For 11 point defects in crystals that contain titanium, we calculated the density of states near the Fermi level and defect formation energy. The calculations used PBE and were carried out in Quantum ESPRESSO.

| crystal | crystal structure | defect | DOS within 0.4 eV of the Fermi level (states/eV per atom) | defect formation energy (eV) |
|---|---|---|---|---|
| Ti4C3N | R-3m | Ti vacancy (next to 3 C and 3 N), cell of 31 atoms | 0.22 | 6.7 |
| TiSnSeS3 | Ima2 | Sn-on-Se antisite, cell of 24 atoms | 0.32 | 0.3 |
| Ti2CN | R-3m | H interstitial, cell of 29 atoms | 0.32 | 1.4 |
| HfTi3CN3 | P4/mmm | Ti vacancy (next to 6 N), cell of 31 atoms | 0.34 | 3.1 |
| Ti4CN3 | Cmmm | N vacancy (site 1 of 2), cell of 31 atoms | 0.37 | 2.2 |
| TiTaCN | R3m | N vacancy, cell of 27 atoms | 0.37 | 1.9 |
| TiNb2MoN4 | P3m1 | Mo-on-Nb antisite (site 2 of 2), cell of 32 atoms | 0.40 | 1.0 |
| ZrTiCrN3 | P3m1 | Ti-on-Zr antisite, cell of 24 atoms | 0.42 | 0.0 |
| TiSi2 | Fddd | Si vacancy, +2.4% biaxial strain in the (001) plane, cell of 35 atoms | 0.46 | 2.4 |
| TiRuO4 | P-42_1m | Ru vacancy, cell of 23 atoms | 0.52 | 3.9 |
| Ti4Si3Ge | Fmmm | Ti vacancy (site 1 of 2), cell of 31 atoms | 0.68 | 1.6 |

The density of states near the Fermi level is highest for the Ti vacancy in Ti4Si3Ge (0.68 states/eV per atom) and lowest for the Ti vacancy in Ti4C3N (0.22 states/eV per atom). Knowing the density of states near the Fermi level of a crystal here says little about its defect formation energy. Crystals that contain nitrogen number 7 here. They have a mean density of states near the Fermi level of 0.35 states/eV per atom, while the others have one of 0.49 states/eV per atom. All defects here are neutral. Their energies assume that atoms are exchanged with the pure elements.